Point defects in crystals that contain aluminium and their maximum atomic spin moment and maximum gap near the Fermi level

We ran PBE+D3 calculations in Quantum ESPRESSO on 6 point defects in crystals that contain aluminium, and what you see in the table are the resulting maximum atomic spin moment and maximum gap near the Fermi level. The structures weren't relaxed again. They had been relaxed with PBE before.

| crystal | crystal structure | defect | max. spin moment of an atom (μB) | max. gap near the Fermi level (eV) |
|---|---|---|---|---|
| Al2O3 | R-3c | Al vacancy, cell of 39 atoms | 0.374 | 5.48 |
| Al2S3 | P6_1 | As-doped, cell of 30 atoms | 0.267 | 1.44 |
| AlN | wurtzite | H interstitial, cell of 49 atoms | 0.103 | 3.27 |
| Zn2Al3GaO8 | R-3m | Cu-doped, cell of 28 atoms | 0.608 | 2.30 |
| AlGa3O6 | R3 | Ga vacancy (site 1 of 3), cell of 39 atoms | 0.421 | 2.72 |
| Al3GaO6 | R-3 | Al vacancy (site 1 of 2), cell of 39 atoms | 0.269 | 4.34 |

For maximum atomic spin moment, the two ends are Cu-doped Zn2Al3GaO8 at 0.608 μB and the H interstitial in AlN at 0.103 μB. For maximum atomic spin moment and maximum gap near the Fermi level, there's no clear pattern across the table.